Using PET-OMat-S as implemented in UPET 0.3.1, we computed the formation energy, density and mean nearest-neighbour distance of 14 crystals that contain tin. The table below summarizes these values. The column for mean atomic mass is derived from each formula and does not depend on the calculations.

```
crystal             formation energy (eV/atom)  mean atomic mass (u)  density (g/cm³)  mean nearest-neighbour distance (Å)
GeSnC3 (Cm)                             1.0097                 45.47              6.1                                1.823
ZnSnN2 (R-3m)                           0.2541                 53.03              7.6                                2.250
Al2Fe6Si3Sn (P3m1)                     −0.2394                 49.33              5.8                                2.415
Ge4Sn (C2/m)                            0.0281                 81.85              5.2                                2.529
Zn3Sn5SeS7 (P3m1)                      −0.4616                 68.32              3.9                                2.532
Ni3Sn (Pmmn)                           −0.1675                 73.70              9.5                                2.563
GeSn (R3m)                              0.0857                 95.67              5.2                                2.649
Mn5Sn3 (P6_3/mcm)                       0.1699                 78.85              7.6                                2.664
CoAg2Sn (Pm)                            0.1774                 98.35              9.4                                2.675
Cu3AuSn4 (Pmma)                        −0.0553                107.81              8.7                                2.688
GeSnTeS (R3m)                          −0.2422                 87.75              5.4                                2.797
Ca2GeSn (Amm2)                         −0.6402                 67.87              4.0                                2.974
ScSn2 (I4_1/amd)                       −0.4800                 94.13              6.6                                3.021
Pr2SnPb2 (P4/mbm)                      −0.5207                162.99              8.6                                3.165
```

- As a rule, though not without exceptions, a higher formation energy goes along with a smaller mean nearest-neighbour distance in this set.
- An exception is CoAg2Sn: its formation energy is higher than that of Al2Fe6Si3Sn (0.1774 eV/atom against −0.2394 eV/atom), yet its mean nearest-neighbour distance is larger (2.675 Å against 2.415 Å).
- Cu3AuSn4 and Zn3Sn5SeS7 likewise do not follow the pattern: with a formation energy of −0.0553 eV/atom, Cu3AuSn4 lies above Zn3Sn5SeS7 at −0.4616 eV/atom, but the mean nearest-neighbour distance of Cu3AuSn4, 2.688 Å, is larger than the 2.532 Å found for Zn3Sn5SeS7.
- Of all the entries, GeSnC3 reaches the highest formation energy, 1.0097 eV/atom, whereas Ca2GeSn shows the lowest, −0.6402 eV/atom.